For 10 crystals of space group P-3m1 that contain silicon, the elastic constant C33, mean nearest-neighbour distance and density given here were computed with PET-OMat-S, using UPET 0.3.1. Unlike the other columns, the mean atomic mass comes from the formula alone and not from the calculations.

```
crystal     C33 (GPa)  mean nearest-neighbour distance (Å)  density (g/cm³)  mean atomic mass (u)
LiCuSi2B2        88.4                               2.2175             3.27                    25
SrTi2Si2         83.4                               2.7142             3.31                    48
Rb2PtSi2        203.3                               2.7236             3.36                    84
ZrCo2Si6        250.8                               2.3511             4.71                    42
YNbBe2Si2       213.7                               2.3816             4.73                    43
Ni2RuSi6        233.2                               2.3680             5.11                    43
Ti5TaSi2C4      370.9                               2.2218             5.91                    44
TaV5Si2C4       348.7                               2.1416             6.77                    45
Zr5TaSi2C4      284.2                               2.3794             6.92                    62
Hf5TaSi2C4      340.9                               2.3506            11.38                    98
```

Of the crystals in the table, Ti5TaSi2C4 has the highest elastic constant C33, at 370.9 GPa, and SrTi2Si2 has the lowest, at 83.4 GPa. Crystals with a higher density tend to have a higher elastic constant C33 as well, though the trend is not strict. Among the crystals that break the pattern are Zr5TaSi2C4 and Ti5TaSi2C4, where a higher density for Zr5TaSi2C4 (6.92 g/cm³ against 5.91 g/cm³) goes with a lower elastic constant C33 (284.2 GPa against 370.9 GPa).